Using MACE-MPA-0 in MACE 0.3.16, the lattice parameter b, lattice parameter c, volume per atom and formation energy were calculated for 6 crystals of space group Ibam that contain oxygen, and the results are tabulated below.

| crystal | b (Å) | c (Å) | volume per atom (Å³) | formation energy (eV/atom) |
|---|---|---|---|---|
| ZnSiO3 | 11.0334 | 5.52 | 14.527 | −2.4008 |
| LiAg3O2 | 10.0413 | 5.75 | 14.606 | −0.6641 |
| ZnGeO3 | 10.3066 | 5.76 | 14.633 | −1.7021 |
| CuAg3O2 | 9.2786 | 5.99 | 15.004 | −0.2035 |
| ZnSnO3 | 11.6893 | 5.98 | 18.259 | −1.4945 |
| Sr2I2O | 13.0846 | 6.62 | 32.943 | −2.3131 |

The formation energy of CuAg3O2 is the highest in the table, at −0.2035 eV/atom, and that of ZnSiO3 the lowest, at −2.4008 eV/atom. On the whole, the formation energy falls as the lattice parameter b rises. Compare ZnSnO3 with ZnSiO3: the lattice parameter b is 11.6893 Å against 11.0334 Å, so larger for ZnSnO3, while the formation energy of ZnSnO3 is higher, −1.4945 eV/atom against −2.4008 eV/atom. With one element replaced by the next one down its group each time, the formation energy rises throughout: ZnSiO3 −2.4008 eV/atom, ZnGeO3 −1.7021 eV/atom, ZnSnO3 −1.4945 eV/atom.